### Calculated ionisation energy and minimum direct gap of films that contain indium

In this example we computed the ionisation energy and minimum direct gap of 7 films that contain indium. Every calculation used rev-vdW-DF2 and was run in VASP. As a first step, done beforehand, the crystal structures had been relaxed with PBE.

| crystal | crystal structure | film | ionisation energy (eV) | minimum direct gap (eV) |
|---|---|---|---|---|
| In2O3(0001) | R-3c | 12.3 Å | 6.525 | 1.171 |
| Sc2InN3(001) | Immm | 19.4 Å | 4.033 | 0.463 |
| AlIn2AsP2(11-20) | P3m1 | 4.2 Å | 5.648 | 1.856 |
| LiInTe2(110) | I-42d | 11.5 Å | 5.751 | 1.557 |
| InN(10-10) | wurtzite | 6.2 Å | 5.445 | 0.583 |
| InAs(11-20) | wurtzite | 8.7 Å | 5.245 | 0.903 |
| In2SbAs(100) | Pmn2_1 | 6.8 Å | 4.912 | 0.400 |

Next we compared the minimum direct gap with the ionisation energy. Crystals with a larger minimum direct gap mostly had a higher ionisation energy as well, though not in every case. The trend did not hold for every pair. AlIn2AsP2(11-20) had the larger minimum direct gap (1.856 eV against 1.171 eV), yet its ionisation energy (5.648 eV) was lower than that of In2O3(0001) (6.525 eV). The largest minimum direct gap in the table belonged to AlIn2AsP2(11-20), with 1.856 eV, and the smallest to In2SbAs(100), with 0.400 eV.